Calculated Fermi velocities for crystals of two elements

Calculations with r2SCAN in the unnamed code gave the Fermi velocities of 6 crystals of two elements, which are collected in the table. The crystal structures had been relaxed beforehand with a different method, rVV10. The mean atomic mass in the table is not a result of the calculations. It follows directly from the chemical formula.

| crystal | mean atomic mass (u) | mean Fermi velocity (×10⁵ m/s) |
|---|---|---|
| FeI2 (CdI2 type) | 103 | 1.313 |
| GeSe2 (CdI2 type) | 77 | 2.670 |
| ZrTe2 (CdI2 type) | 115 | 3.476 |
| WTe2 (CdI2 type) | 146 | 3.674 |
| PtSe2 (CdI2 type) | 118 | 3.753 |
| Bi3As (Cm) | 175 | 7.685 |

The data show that a higher Fermi velocity is usually found alongside a higher mean atomic mass. FeI2 and GeSe2 do not follow the tendency. The mean atomic mass is 103 u for FeI2 and 77 u for GeSe2, so higher for FeI2, while the Fermi velocity of FeI2 (1.313 ×10⁵ m/s) is lower than that of GeSe2 (2.670 ×10⁵ m/s). The highest Fermi velocity in the table is that of Bi3As, at 7.685 ×10⁵ m/s, and the lowest is that of FeI2, at 1.313 ×10⁵ m/s.